**Calculated band gaps for crystals that contain nitrogen**

We consider 13 crystals that contain nitrogen. Their band gaps were computed in GPAW at the GLLB-SC level and are listed below. The structures used here come from an earlier relaxation with PBEsol. One column differs in kind. The mean atomic mass follows from the formula and is not a calculated result.

```
crystal      structure  mean atomic mass (u)  band gap (eV)
ScInN2           P-6m2                    47            1.0
Al2Ga3InN6        P3m1                    38            2.0
Ca2MgHgI2N2       Cmm2                    73            2.5
Al2Ga5InN8       I-4m2                    39            3.0
AlGa5N6           P3m1                    38            3.6
Si2GeN4           Imma                    26            3.7
TiSi5N8             Pm                    21            3.8
NaLi2AgH8N4         C2                    13            4.5
AlB2N3            P3m1                    15            5.2
Si2GeN4             Cc                    26            5.3
HfSi5N8            I-4                    31            5.6
Si3N4             P31c                    20            7.4
NaPN2            I-42d                    20            7.8
```

The mean atomic mass and the band gap tend to move in opposite directions. Where the mean atomic mass is higher, the band gap is mostly smaller. Not every pair follows this. HfSi5N8 has a mean atomic mass of 31 u, and TiSi5N8 one of 21 u. The band gap of HfSi5N8 is larger, however, at 5.6 eV compared with 3.8 eV.

Another exception appears when Si3N4 is compared with NaLi2AgH8N4. Si3N4 has a higher mean atomic mass (20 u against 13 u). Its band gap is still larger (7.4 eV against 4.5 eV). The mean band gap is 2.0 eV among the 3 crystals that contain indium. It is 4.9 eV among all other entries.